## Computed lattice parameter c, density, mean nearest-neighbour distance and maximum zone-centre phonon frequency without LO shift across crystals of the WC type

Here we look at 11 crystals of the WC type. Their lattice parameter c, density, mean nearest-neighbour distance and maximum zone-centre phonon frequency without LO shift were calculated in LAMMPS with EAM, and the table below shows the results.

```
crystal   c (Å)  density (g/cm³)  mean nearest-neighbour distance (Å)  max. phonon at Γ, no LO shift (cm⁻¹)
AgPd     4.6644           11.279                                2.795                                 188.9
CuAg     4.4275            9.539                                2.738                                 212.8
AgPt     4.7816           16.253                                2.734                                 175.6
NiAg     4.4330            9.512                                2.727                                 226.1
CoAg     4.4327            9.699                                2.719                                 237.3
TaCu     4.3574           14.185                                2.697                                 238.4
FePd     4.3360           10.122                                2.658                                 239.7
NiPd     4.3273           10.332                                2.654                                 248.1
CoPd     4.2951           10.410                                2.641                                 261.6
CoPt     4.1273           16.617                                2.574                                 269.1
CoCu     4.1774            8.852                                2.520                                 294.0
```

A plot of the maximum zone-centre phonon frequency without LO shift against the density would show the points scattered without a clear trend. The density is highest for CoPt, at 16.617 g/cm³, and lowest for CoCu, at 8.852 g/cm³.